The table lists the Young's modulus, bulk modulus, volume per atom and density of 6 crystals that contain nitrogen. All values were calculated with SOGGA11 in VASP.

```
crystal  structure  Young's modulus (GPa)  bulk modulus (GPa)  volume per atom (Å³)  density (g/cm³)
TaN      rock salt                    377              349.53                10.642             15.2
B3PN2         Imm2                    585              283.70                 7.527              3.4
HfN      rock salt                    464              283.15                11.553             13.8
HfN      NiAs type                    442              277.17                11.586             13.8
ScInN2      P4/nmm                    323              197.32                12.125              6.4
Mg3BN3      P4/mmm                    113              116.50                10.674              2.8
```

In most pairs of crystals, the one with the higher bulk modulus also has the higher Young's modulus. An exception appears with TaN and HfN (rock salt). With 349.53 GPa, TaN has the higher bulk modulus, while HfN (rock salt) has 283.15 GPa. The Young's modulus of TaN, 377 GPa, is lower than the 464 GPa of HfN (rock salt). The highest Young's modulus in the table belongs to B3PN2, with 585 GPa. The lowest belongs to Mg3BN3, with 113 GPa.